We calculated the outward shift of the neighbours and maximum gap near the Fermi level of 6 tin vacancies in crystals that contain sulfur with PBE+D3(BJ), running the calculations in GPAW. The table gathers the results.

<table>
<tr><th>crystal</th><th>crystal structure</th><th>defect</th><th>mean outward shift of neighbours (Å)</th><th>max. gap near the Fermi level (eV)</th></tr>
<tr><td>TiSnS4</td><td>P-3m1</td><td>Sn vacancy, cell of 23 atoms</td><td>-0.276</td><td>0.340</td></tr>
<tr><td>SnSeS</td><td>P3m1</td><td>Sn vacancy, cell of 26 atoms</td><td>-0.101</td><td>0.365</td></tr>
<tr><td>HfSnS4</td><td>P3m1</td><td>Sn vacancy, cell of 23 atoms</td><td>-0.022</td><td>0.750</td></tr>
<tr><td>Sn3SeS5</td><td>P3m1</td><td>Sn vacancy (site 2 of 3), cell of 35 atoms</td><td>0.002</td><td>0.719</td></tr>
<tr><td>Sn2SeS3</td><td>P3m1</td><td>Sn vacancy (next to 6 S), −1% biaxial strain in the (0001) plane, cell of 23 atoms</td><td>-0.007</td><td>0.771</td></tr>
<tr><td>SnS2</td><td>CdI2 type</td><td>Sn vacancy, −2.4% biaxial strain in the (0001) plane, cell of 26 atoms</td><td>-0.046</td><td>0.269</td></tr>
</table>

Start by finding the ends of the range. The Sn vacancy in Sn2SeS3 has the largest maximum gap near the Fermi level in the table, 0.771 eV, and the Sn vacancy in SnS2 has the smallest maximum gap near the Fermi level, 0.269 eV. There is a tendency here, though not a strict law. A larger maximum gap near the Fermi level generally goes with a larger outward shift of the neighbours. Not every pair follows this rule. The Sn vacancy in TiSnS4 has a larger maximum gap near the Fermi level than the Sn vacancy in SnS2 (0.340 eV against 0.269 eV), yet its outward shift of the neighbours is smaller: -0.276 Å against -0.046 Å.